For each of 15 tin-doped crystals the table gives change in volume per atom, distance to the site's neighbours and maximum gap near the Fermi level from PBEsol calculations run in the unnamed plane-wave code.

| crystal | crystal structure | defect | change in volume (%) | mean distance to neighbours (Å) | max. gap near the Fermi level (eV) |
|---|---|---|---|---|---|
| Mg2GeO4 | spinel | Sn-doped, cell of 56 atoms | 1.51 | 1.96 | 3.0 |
| ZrO2 | P4_2/nmc | Sn-doped, cell of 48 atoms | 0.30 | 2.01 | 4.0 |
| MgGeN2 | Pna2_1 | Sn-doped, cell of 32 atoms | 2.15 | 2.04 | 2.4 |
| TiZnO3 | R-3 | Sn-doped, cell of 40 atoms | 1.58 | 2.07 | 3.1 |
| SiN2 | Pa-3 | Sn-doped, cell of 48 atoms | 2.92 | 2.08 | 4.6 |
| GaInN2 | P-4m2 | Sn-doped, −0.5% biaxial strain in the (001) plane, cell of 32 atoms | 0.34 | 2.08 | 0.2 |
| ScAlIn2O6 | R3 | Sn-doped, cell of 40 atoms | 3.40 | 2.10 | 2.3 |
| Sc2GaInN4 | R-3m | Sn-doped, cell of 32 atoms | 1.62 | 2.21 | 1.7 |
| Ti3PbO7 | P2_1/m | Sn-doped, cell of 44 atoms | -0.39 | 2.39 | 1.5 |
| Ag2GeS3 | Cmc2_1 | Sn-doped, cell of 36 atoms | 1.50 | 2.43 | 0.3 |
| AlGa2In3P6 | C2 | Sn-doped, cell of 36 atoms | 0.65 | 2.55 | 1.0 |
| Al3Ga2As5 | R3m | Sn-doped, cell of 30 atoms | 2.37 | 2.65 | 0.7 |
| InP | zinc blende | Sn-doped, cell of 32 atoms | 2.00 | 2.72 | 0.2 |
| Li3P | P6_3/mmc | Sn-doped, +2% biaxial strain in the (0001) plane, cell of 72 atoms | 0.88 | 2.78 | 0.4 |
| MgTe | wurtzite | Sn-doped, cell of 48 atoms | 1.12 | 3.05 | 1.5 |

Sn-doped MgGeN2 and Sn-doped SiN2 have nearly the same distance to the site's neighbours (2.04 Å and 2.08 Å) but clearly different maximum gaps near the Fermi level (2.4 eV and 4.6 eV). Crystals with a larger distance to the site's neighbours tend to have a smaller maximum gap near the Fermi level.

The tendency fails for Sn-doped MgTe compared with Sn-doped GaInN2. Its distance to the site's neighbours is larger (3.05 Å against 2.08 Å), but its maximum gap near the Fermi level is larger (1.5 eV against 0.2 eV). Crystals that contain phosphorus (3 in the table) average 0.5 eV in maximum gap near the Fermi level, while the others average 2.1 eV.